# Results for films with (11-20) faces: ionisation energy, minimum direct gap and surface energy

We ran PBE calculations in the unnamed plane-wave code for 15 films with (11-20) faces, and the table gives their ionisation energy, minimum direct gap and surface energy.

```
crystal	crystal structure	film	ionisation energy (eV)	minimum direct gap (eV)	surface energy (J/m²)
BN(11-20)	wurtzite	5.1 Å	6.56	3.93	2.08
Al2O3(11-20)	R-3c	7.2 Å	6.92	3.20	1.86
MgO(11-20)	wurtzite	5.0 Å	5.35	2.72	1.35
LaGaO3(11-20)	R-3c	11.2 Å	6.10	2.66	0.89
LuGaO3(11-20)	R3c	5.4 Å	6.30	2.53	0.99
AlN(11-20)	P6_3/mmc	8.3 Å	4.75	1.98	1.99
GaAlP2(11-20)	P3m1	7.8 Å	5.71	1.95	0.73
MgCdTe2(11-20)	R3m	13.9 Å	5.54	1.68	0.26
In4CdAs4S(11-20)	R3m	4.3 Å	5.19	1.53	0.33
Sn2SeS(11-20)	R-3m	4.2 Å	4.86	1.52	0.10
BaSrO2(11-20)	R-3m	9.6 Å	2.79	1.45	0.93
GaInSb2(11-20)	R3m	4.5 Å	4.83	1.30	0.30
CdHgS2(11-20)	R3m	6.3 Å	5.76	1.28	0.29
Ga3InSb4(11-20)	R3m	4.5 Å	4.83	1.28	0.31
Ga2S3(11-20)	R-3c	9.3 Å	6.33	0.69	0.30
```

Crystals with a larger minimum direct gap mostly have a higher surface energy as well. MgCdTe2(11-20) and Ga3InSb4(11-20) go against this. The minimum direct gap is 1.68 eV for MgCdTe2(11-20) and 1.28 eV for Ga3InSb4(11-20), while the surface energy is 0.26 J/m² for MgCdTe2(11-20) and 0.31 J/m² for Ga3InSb4(11-20), so MgCdTe2(11-20) has the lower surface energy despite its larger minimum direct gap.